Here we collect mean nearest-neighbour distance, effective electron mass and effective hole mass of 11 crystals of 5 elements, each value calculated with PBEsol using VASP 6.6.1.

| crystal | mean nearest-neighbour distance (Å) | electron mass (mₑ) | hole mass (mₑ) |
|---|---|---|---|
| ZrHf2Si4SnO16 (P-4m2) | 1.712 | 0.6 | 2.29 |
| ZrHfTiSiO8 (I-4) | 1.817 | 2.3 | 2.31 |
| Zr2HfSi2GeN8 (Cm) | 1.843 | 0.4 | 0.97 |
| Li4TaNb2BiO12 (R3) | 1.952 | 2.3 | 2.49 |
| YSc2AlGa4N8 (I-4m2) | 1.973 | 0.3 | 1.39 |
| SrTaPbBiO6 (Amm2) | 2.075 | 0.6 | 0.65 |
| LiZnPTeSe3 (P1) | 2.333 | 0.8 | 0.62 |
| ZnCdCu4Si2Se8 (Pm) | 2.352 | 0.1 | 0.22 |
| Al3GaIn4As4P4 (P1) | 2.445 | 0.1 | 0.16 |
| Ge3Sn2TeSe2S2 (Cm) | 2.612 | 0.2 | 0.13 |
| CsRbYTlCl6 (F-43m) | 2.913 | 0.7 | 0.59 |

The effective hole mass and the effective electron mass tend to rise together here: a larger effective hole mass usually comes with a larger effective electron mass. Not every pair follows the pattern. For YSc2AlGa4N8 and CsRbYTlCl6, the effective hole masses are 1.39 mₑ and 0.59 mₑ, so YSc2AlGa4N8 has the larger effective hole mass, yet the effective electron masses are 0.3 mₑ and 0.7 mₑ, and the effective electron mass of YSc2AlGa4N8 is the smaller one. The comparison of ZrHf2Si4SnO16 with LiZnPTeSe3 yields a further exception. Here ZrHf2Si4SnO16 shows the larger effective hole mass, 2.29 mₑ against 0.62 mₑ for LiZnPTeSe3, and still its effective electron mass is smaller, namely 0.6 mₑ rather than 0.8 mₑ. The effective hole mass hardly separates ZrHf2Si4SnO16 (2.29 mₑ) from ZrHfTiSiO8 (2.31 mₑ). The effective electron mass does, with 0.6 mₑ against 2.3 mₑ. We split the table: 4 crystals contain oxygen and average 1.4 mₑ for the effective electron mass, the remaining ones 0.4 mₑ.